Crystals that contain silver: density and mean nearest-neighbour distance

For 11 crystals that contain silver, the table gives density and mean nearest-neighbour distance. The values come from SevenNet-l3i5 calculations run in SevenNet. The mean atomic mass is not a calculated result. It follows from the formula.

<table>
<tr><th>crystal</th><th>density (g/cm³)</th><th>mean atomic mass (u)</th><th>mean nearest-neighbour distance (Å)</th></tr>
<tr><td>Ag2BC2 (I4/mmm)</td><td>6.5</td><td>50</td><td>1.78</td></tr>
<tr><td>TmAg2B2C (I4/mmm)</td><td>8.4</td><td>70</td><td>1.97</td></tr>
<tr><td>CuAgGeSe3 (Cm)</td><td>5.4</td><td>80</td><td>2.45</td></tr>
<tr><td>InAgS2 (Pmn2_1)</td><td>4.6</td><td>72</td><td>2.47</td></tr>
<tr><td>Ag2F (CdI2 type)</td><td>8.3</td><td>78</td><td>2.51</td></tr>
<tr><td>AgF (rock salt)</td><td>6.6</td><td>63</td><td>2.51</td></tr>
<tr><td>Al2Cu3Ag3 (R-3m)</td><td>7.9</td><td>71</td><td>2.56</td></tr>
<tr><td>InCu7Ag2Sn2 (P3m1)</td><td>9.0</td><td>84</td><td>2.66</td></tr>
<tr><td>Al2Cd4AgIr (R3m)</td><td>8.2</td><td>100</td><td>2.72</td></tr>
<tr><td>Mg4AgAu3 (Im-3m)</td><td>9.1</td><td>100</td><td>2.87</td></tr>
<tr><td>Zr5AgSb3 (P6_3/mcm)</td><td>7.9</td><td>103</td><td>2.92</td></tr>
</table>

As a rule, the entries with a larger mean nearest-neighbour distance are also those with a higher mean atomic mass. Compare Al2Cu3Ag3 with CuAgGeSe3. Al2Cu3Ag3 has the larger mean nearest-neighbour distance, 2.56 Å against 2.45 Å, and still its mean atomic mass of 71 u is lower than the 80 u of CuAgGeSe3. The largest mean nearest-neighbour distance in the table belongs to Zr5AgSb3, at 2.92 Å, and the smallest to Ag2BC2, at 1.78 Å.